The following data cover 16 crystals that contain chromium. Their maximum atomic spin moment and density were calculated with PBE, using the unnamed code. Unlike the other values, the mean atomic mass is fixed by the formula and was not calculated.

<table>
<tr><th>crystal</th><th>structure</th><th>max. spin moment of an atom (μB)</th><th>density (g/cm³)</th><th>mean atomic mass (u)</th></tr>
<tr><td>MnCrP2</td><td>P-3m1</td><td>1.526</td><td>5.65</td><td>42.22</td></tr>
<tr><td>CrW2N3</td><td>Cm</td><td>1.788</td><td>12.99</td><td>76.95</td></tr>
<tr><td>Zr2TiCrN4</td><td>P2/m</td><td>1.835</td><td>6.59</td><td>42.29</td></tr>
<tr><td>Mn3Zn2Cr3C2</td><td>P-4m2</td><td>2.083</td><td>6.80</td><td>47.56</td></tr>
<tr><td>VCrO3</td><td>R3c</td><td>2.106</td><td>5.12</td><td>30.19</td></tr>
<tr><td>ZrCr2N3</td><td>Immm</td><td>2.204</td><td>6.50</td><td>39.54</td></tr>
<tr><td>CrAsO4</td><td>I-4</td><td>2.252</td><td>3.02</td><td>31.82</td></tr>
<tr><td>LiCrO2</td><td>C2/m</td><td>2.292</td><td>4.27</td><td>22.73</td></tr>
<tr><td>CrHO2</td><td>Pnma</td><td>2.303</td><td>4.25</td><td>21.25</td></tr>
<tr><td>NaCrO2</td><td>C2/m</td><td>2.354</td><td>4.27</td><td>26.75</td></tr>
<tr><td>LuCrO3</td><td>Pnma</td><td>2.361</td><td>8.40</td><td>54.99</td></tr>
<tr><td>LaCrSb3</td><td>Pbcm</td><td>2.530</td><td>7.12</td><td>111.24</td></tr>
<tr><td>VCrSe4</td><td>Imma</td><td>2.534</td><td>5.51</td><td>69.80</td></tr>
<tr><td>Cr2NiO3</td><td>P-3m1</td><td>2.681</td><td>5.90</td><td>35.11</td></tr>
<tr><td>Cr2Cl5</td><td>C2/c</td><td>3.268</td><td>2.89</td><td>40.18</td></tr>
<tr><td>Cr2Br5</td><td>C2/c</td><td>3.412</td><td>4.31</td><td>71.93</td></tr>
</table>

On the whole, a higher mean atomic mass goes with a higher density. Cr2Br5 is an exception: its mean atomic mass is higher than that of ZrCr2N3 (71.93 u against 39.54 u), yet its density is lower (4.31 g/cm³ against 6.50 g/cm³). Density equals the mean atomic mass divided by the volume per atom. For Cr2Br5 the volume per atom is 27.737 Å³ and for ZrCr2N3 it is 10.099 Å³, and this outweighs the heavier atoms of Cr2Br5, making it the less dense crystal. The values of density span the interval between Cr2Cl5, with 2.89 g/cm³, and CrW2N3, with 12.99 g/cm³. Averaged over the 3 crystals that contain nitrogen, the density is 8.69 g/cm³. For the others the mean is 5.19 g/cm³.